Calculated mean nearest-neighbour distance and Debye temperature of crystals that contain oxygen

In the table, 20 crystals that contain oxygen are given with their mean nearest-neighbour distance and Debye temperature, which were obtained from MACE-MPA-0 calculations in MACE 0.3.16. Unlike the other columns, the mean atomic mass follows directly from the formula.

```
crystal      structure  mean nearest-neighbour distance (Å)  mean atomic mass (u)  elastic Debye temperature (K)
Ti2GeSnO8         Immm                                 1.95                    35                         648.37
HfSi2SnO8        I-4m2                                 1.72                    40                         579.80
WO3          ReO3 type                                 1.93                    58                         559.13
Mg2HfTiO6       P4/mmm                                 2.08                    37                         547.62
Sc3Zn2InO8        R-3m                                 2.08                    36                         523.00
Ba2ScNbO6        Fm-3m                                 2.22                    51                         520.95
TiTa2NbO8         Cmmm                                 2.01                    53                         489.70
Sr2NbRuO6       P4/mmm                                 2.17                    47                         469.19
YNbO4           Pmc2_1                                 2.07                    41                         450.03
Ba2ZrPbO6       P4/mmm                                 2.31                    67                         408.41
SiGe3C2S2O2         P1                                 1.88                    37                         379.31
Y2O3            P2_1/m                                 2.27                    45                         360.22
ScAlBi2O6        P-6m2                                 2.06                    59                         348.31
MgBi2O6        P-42_1m                                 2.12                    60                         347.87
CaZnCu4O6         Pmm2                                 1.96                    38                         345.01
BaSrIrO4          I4mm                                 2.19                    69                         336.11
Lu2O3            P-3m1                                 2.22                    80                         330.15
CdBi2O6         Pmn2_1                                 2.16                    70                         326.98
Yb4S3O           Pm-3m                                 2.73                   101                         247.83
InCuIr4O8        F-43m                                 2.09                    77                         160.52
```

The highest Debye temperature in the table is found for Ti2GeSnO8 (648.37 K), the lowest for InCuIr4O8 (160.52 K). Debye temperature and mean atomic mass tend to run in opposite directions: where the Debye temperature is higher, the mean atomic mass is mostly lower. WO3 and SiGe3C2S2O2 go against this. Although the Debye temperature of WO3 (559.13 K) is higher than that of SiGe3C2S2O2 (379.31 K), a higher mean atomic mass is obtained for WO3: 58 u against 37 u. Calculations of this kind do not show whether all of these crystals can be made. Some of them exist only on paper.